# Table: minimum direct gap, electron affinity and ionisation energy of films with (001) faces

Below are 11 films with (001) faces. Their minimum direct gap, electron affinity and ionisation energy come from calculations with PBE, run in CP2K. These results rest on structures relaxed with PBEsol, which is another method than the one used here.

```
crystal	crystal structure	film	minimum direct gap (eV)	electron affinity (eV)	ionisation energy (eV)
OsSe2(001)	Pa-3	5.9 Å	0.230	4.49	4.72
LiScTe4(001)	P2_1/c	3.5 Å	0.335	4.56	4.71
PdPtSe4(001)	P2_1/c	11.8 Å	0.448	4.42	4.59
InSb(001)	Pa-3	4.0 Å	1.423	3.70	5.07
PbI2(001)	rutile	7.1 Å	1.673	4.05	5.69
TiSiO4(001)	P2/c	8.9 Å	1.879	4.30	5.95
Ag2CO3(001)	P2_1/m	4.9 Å	1.949	4.32	5.82
MoPbO4(001)	I4_1/a	12.0 Å	2.602	4.51	7.02
SrHfO3(001)	Pnma	8.6 Å	3.617	2.10	5.72
ZrGeO4(001)	I4_1/a	10.5 Å	3.904	3.63	7.50
TaAlO4(001)	C2/m	6.2 Å	4.426	2.38	6.81
```

For most crystals here, the ionisation energy and the minimum direct gap change in the same direction. A higher ionisation energy usually comes with a larger minimum direct gap. The tendency does not hold everywhere. Take OsSe2(001) and PdPtSe4(001). The ionisation energy of OsSe2(001) is 4.72 eV and that of PdPtSe4(001) is 4.59 eV, so OsSe2(001) has the higher ionisation energy. Even so, the minimum direct gap of OsSe2(001) is smaller than that of PdPtSe4(001), 0.230 eV compared with 0.448 eV. TaAlO4(001) has the largest minimum direct gap in the table, 4.426 eV. At the other end, OsSe2(001) has the smallest minimum direct gap, 0.230 eV. Although PbI2(001) and SrHfO3(001) agree closely in ionisation energy (5.69 eV against 5.72 eV), they differ clearly in minimum direct gap. The values are 1.673 eV and 3.617 eV. It helps to look at a subset. Among the crystals, 6 contain oxygen. Their mean minimum direct gap is 3.063 eV, against 0.822 eV for the remaining ones.